All values in the table are calculated. They cover the density, Young's modulus, longitudinal speed of sound and bulk modulus of 9 crystals that contain molybdenum and come from r2SCAN runs in the unnamed code.

| crystal | structure | density (g/cm³) | Young's modulus (GPa) | longitudinal speed of sound (km/s) | bulk modulus (GPa) |
|---|---|---|---|---|---|
| WMoN2 | P-6m2 | 12.6 | 436.22 | 6.898 | 376 |
| VMoN2 | P-6m2 | 7.8 | 581.41 | 9.304 | 361 |
| TaMoN2 | P-6m2 | 12.1 | 500.87 | 7.165 | 358 |
| NbMoN2 | P-6m2 | 8.6 | 494.60 | 8.412 | 348 |
| W3Mo | Fm-3m | 17.0 | 392.06 | 5.490 | 309 |
| WMo | CsCl type | 14.7 | 375.14 | 5.773 | 297 |
| WMo | P4/nmm | 14.7 | 367.78 | 5.744 | 296 |
| WMo3 | Fm-3m | 12.5 | 350.76 | 6.104 | 284 |
| NbMo | CsCl type | 9.4 | 210.38 | 5.914 | 224 |

W3Mo has the highest density in the table (17.0 g/cm³), and VMoN2 the lowest density (7.8 g/cm³). Crystals with a higher longitudinal speed of sound tend to have a lower density. Not every pair fits. WMoN2 has a longitudinal speed of sound of 6.898 km/s and NbMo one of 5.914 km/s, yet the density of WMoN2 (12.6 g/cm³) is higher than that of NbMo (9.4 g/cm³).